Using VASP with BEEF-vdW, electron affinity, ionisation energy and minimum direct gap were computed for 6 films that contain tellurium, and these values make up the table below. The crystal structures used here had previously been relaxed with HSE06.

```
crystal            crystal structure    film  electron affinity (eV)  ionisation energy (eV)  minimum direct gap (eV)
Sr5TeSe4(001)                   I4/m   9.4 Å                    2.37                   4.737                    2.366
Mg2Cd3Te3Se2(010)                 Cm   8.9 Å                    4.00                   5.843                    1.842
Zn4CdTe4Se(100)                 Imm2   8.6 Å                    3.92                   5.574                    1.659
SnPb4TeSe4(010)                  R3m   8.7 Å                    3.79                   4.734                    0.993
Pb2TeSe(010)                    C2/m  11.1 Å                    4.46                   4.750                    0.462
LaBiTeO2(100)                   I4mm   6.1 Å                    4.45                   4.668                    0.223
```

The minimum direct gap ranges from 0.223 eV for LaBiTeO2(100) up to 2.366 eV for Sr5TeSe4(001). As a rule, though not without exceptions, a larger minimum direct gap goes with a smaller electron affinity in this table. Against the tendency, Mg2Cd3Te3Se2(010) combines a larger minimum direct gap than SnPb4TeSe4(010) (1.842 eV against 0.993 eV) with an electron affinity that is larger (4.00 eV against 3.79 eV).